Calculated substitution energy and distance to the site's neighbours for point defects in crystals that contain lithium

The table below lists the substitution energy and distance to the site's neighbours of 10 point defects in crystals that contain lithium, calculated with PET-OMat-S in UPET.

| crystal | crystal structure | defect | substitution energy (eV) | mean distance to neighbours (Å) |
|---|---|---|---|---|
| Li | bcc | Ag-doped, cell of 54 atoms | −0.604 | 2.8087 |
| RbLiS | P4/nmm | Cl-doped, cell of 24 atoms | −0.507 | 2.7459 |
| LiAg2 | P-3m1 | In-doped, cell of 27 atoms | −0.264 | 2.9381 |
| LiPt7 | Fm-3m | Ni-doped, cell of 32 atoms | 0.104 | 2.7330 |
| LiPt2Sn | P6_3/mmc | In-doped, cell of 32 atoms | 0.228 | 3.1351 |
| LiAg | R-3m | Cu-doped, cell of 32 atoms | 0.328 | 2.8001 |
| LiRuN | P6_3mc | Os-doped, +1.6% biaxial strain in the (0001) plane, cell of 24 atoms | 0.689 | 1.8979 |
| LiPSe2 | Cc | As-doped, +2.4% biaxial strain in the (100) plane, cell of 32 atoms | 0.904 | 2.3491 |
| Li2S | Immm | P-doped, +3.6% biaxial strain in the (110) plane, cell of 24 atoms | 3.195 | 2.5335 |
| LiNb3O8 | Cmcm | Pt-doped, cell of 48 atoms | 4.476 | 1.9964 |

Reading down the substitution energy column, the highest value is that of Pt-doped LiNb3O8, 4.476 eV, and the lowest value is that of Ag-doped Li, −0.604 eV. As a rule, though not without exception, a crystal with a higher substitution energy has a smaller distance to the site's neighbours. An exception: In-doped LiPt2Sn has a higher substitution energy than Cl-doped RbLiS (0.228 eV and −0.507 eV), but the distance to the site's neighbours of In-doped LiPt2Sn, 3.1351 Å, is larger than that of Cl-doped RbLiS, 2.7459 Å. All defects are taken as neutral. Their energies are given for exchange of atoms with the pure elements.